## Surface energy and work function computed for films with (100) faces that contain tungsten

The surface energy and work function given here for 10 films with (100) faces that contain tungsten are results of PBEsol calculations carried out with GPAW.

| crystal | crystal structure | film | surface energy (J/m²) | work function (eV) |
|---|---|---|---|---|
| HfWTe8(100) | P422 | 6.5 Å | 0.22 | 4.7 |
| WSO(100) | Cmmm | 6.9 Å | 0.84 | 5.1 |
| RuWO4(100) | Cmmm | 6.8 Å | 1.28 | 5.7 |
| IrWO4(100) | Cmmm | 6.5 Å | 1.60 | 5.8 |
| WSiGe(100) | Cmcm | 6.9 Å | 2.20 | 4.4 |
| HfNi4W(100) | C2/m | 3.9 Å | 2.64 | 4.9 |
| VWN2(100) | Imm2 | 7.0 Å | 2.99 | 4.5 |
| Ti2W3(100) | C2/m | 19.3 Å | 3.48 | 4.4 |
| NbW(100) | Cmmm | 8.0 Å | 3.55 | 4.0 |
| TiW4(100) | C2/m | 6.4 Å | 3.82 | 4.4 |

A surface energy of 3.82 J/m² is calculated for TiW4(100), the highest value in the table. The lowest, 0.22 J/m², belongs to HfWTe8(100). A tendency is seen for the surface energy to be lower in crystals whose work function is larger. This does not hold for IrWO4(100) and HfWTe8(100). The work function of IrWO4(100) is larger, 5.8 eV against 4.7 eV, while its surface energy is higher, 1.60 J/m² against 0.22 J/m². The mean surface energy is 1.24 J/m² for the 3 crystals that contain oxygen and 2.70 J/m² for all others in the table.